Comparison of crystals of three elements by Poisson's ratio and bulk modulus

For 13 crystals of three elements, the table gives the Poisson's ratio and bulk modulus. These are calculated values, obtained with PBE in the unnamed plane-wave code.

```
crystal	Poisson's ratio	bulk modulus (GPa)
Al2AsP (Cm)	0.257	75
ZrTeO (P2_13)	0.347	110
NaBiTe2 (R-3m)	0.261	27
GaIn3O6 (R-3)	0.290	123
HfVN2 (Pmmn)	0.274	275
Ni2CuSb (Heusler)	0.417	149
Na2CdPb (F-43m)	0.318	23
HfFeO3 (R-3)	0.421	159
BeAl2O4 (P2_1/m)	0.316	156
GaIn2N3 (Cm)	0.291	134
AlInP2 (P3m1)	0.274	70
Na3SbSe4 (I-43m)	0.385	19
Y2CN (R-3m)	0.275	138
```

The highest Poisson's ratio in the table belongs to HfFeO3, at 0.421. At the other end, Al2AsP has the lowest Poisson's ratio, at 0.257. If you sort the entries by Poisson's ratio, the bulk modulus does not follow any clear pattern. Although the Poisson's ratio of HfVN2 (0.274) nearly matches that of Y2CN (0.275), the bulk modulus of HfVN2 is 275 GPa, well away from the 138 GPa of Y2CN.